# Table of Fermi velocity and density of states near the Fermi level for crystals that contain zinc

For 14 crystals that contain zinc, I ran PBE calculations in FLEUR and collected the Fermi velocity and density of states near the Fermi level in the table below. The mean atomic mass is not a calculated result. It follows directly from the chemical formula.

| crystal | structure | mean Fermi velocity (×10⁵ m/s) | mean atomic mass (u) | DOS within 0.2 eV of the Fermi level (states/eV per atom) |
|---|---|---|---|---|
| ZnFeNiAu | Pmm2 | 2.697 | 94.22 | 0.90 |
| TiZnNi2 | Pmmm | 3.050 | 57.66 | 0.84 |
| ZnNi2Re | Pmmm | 2.605 | 92.24 | 0.81 |
| Ti2ZnSi | Pmmm | 2.868 | 47.30 | 0.81 |
| Mn2ZnPt | P4mm | 3.085 | 92.58 | 0.62 |
| MnZn | CsCl type | 3.101 | 60.16 | 0.54 |
| VZn3 | Cu3Au type | 3.555 | 61.77 | 0.51 |
| TaZnN2 | P-6m2 | 3.396 | 68.59 | 0.45 |
| YZnAlPd | F-43m | 5.972 | 71.92 | 0.42 |
| LiZn | Fd-3m | 9.943 | 36.16 | 0.32 |
| MgZn | Pmmn | 10.063 | 44.84 | 0.31 |
| Zn2Pt | antifluorite | 10.408 | 108.61 | 0.29 |
| Zn3Mo | Cu3Au type | 4.691 | 73.02 | 0.26 |
| Zn2CuAg | P4/mmm | 11.934 | 75.54 | 0.26 |

Of all entries, Zn2CuAg has the highest Fermi velocity (11.934 ×10⁵ m/s), while the Fermi velocity of ZnNi2Re is lowest (2.605 ×10⁵ m/s). The Fermi velocity and the density of states near the Fermi level tend to move in opposite directions in this table. Compare MgZn with Zn3Mo: at 10.063 ×10⁵ m/s against 4.691 ×10⁵ m/s, the Fermi velocity of MgZn is higher, while its density of states near the Fermi level of 0.31 states/eV per atom is higher than the 0.26 states/eV per atom of Zn3Mo. TiZnNi2 and MnZn have nearly the same Fermi velocity (3.050 ×10⁵ m/s and 3.101 ×10⁵ m/s), but clearly different densities of states near the Fermi level: 0.84 states/eV per atom and 0.54 states/eV per atom.